# Table of surface energy and mean nearest-neighbour distance for films that contain oxygen

For 13 films that contain oxygen, the table gives the surface energy and mean nearest-neighbour distance as we calculate them with SevenNet-l3i5+D3(BJ), using SevenNet.

\begin{tabular}{lrrrr}
\hline
crystal & crystal structure & film & surface energy (J/m²) & mean nearest-neighbour distance (Å) \\
\hline
ZrHfO4(010) & P2\_1/m & 7.2 Å & 1.31 & 2.032 \\
HfTiO4(001) & P2\_1 & 15.2 Å & 2.69 & 1.937 \\
GeO2(100) & P4\_12\_12 & 7.5 Å & 0.63 & 1.756 \\
YClO(100) & P4/nmm & 5.9 Å & 0.99 & 2.369 \\
YTaO4(010) & C2/c & 16.6 Å & 1.56 & 1.956 \\
Ba2HfO4(001) & I4/mmm & 13.6 Å & 0.70 & 2.281 \\
CdSiO3(100) & C2/m & 6.7 Å & 0.34 & 1.764 \\
TiO2(101) & I4\_1/amd & 14.0 Å & 0.81 & 1.879 \\
Mg4NiO5(100) & C2/m & 4.3 Å & 3.43 & 1.921 \\
GeSnO4(001) & P2\_1/c & 5.1 Å & 1.44 & 1.878 \\
CdPdO3(010) & Cc & 21.3 Å & 0.61 & 1.999 \\
Ba2PbO4(001) & I4/mmm & 20.1 Å & 0.71 & 2.320 \\
In2O3(0001) & R-3c & 4.8 Å & 1.33 & 2.047 \\
\hline
\end{tabular}

Sorting by surface energy leaves the mean nearest-neighbour distance without a clear pattern. YClO(100) has the largest mean nearest-neighbour distance in the table, 2.369 Å, and GeO2(100) has the smallest mean nearest-neighbour distance, 1.756 Å.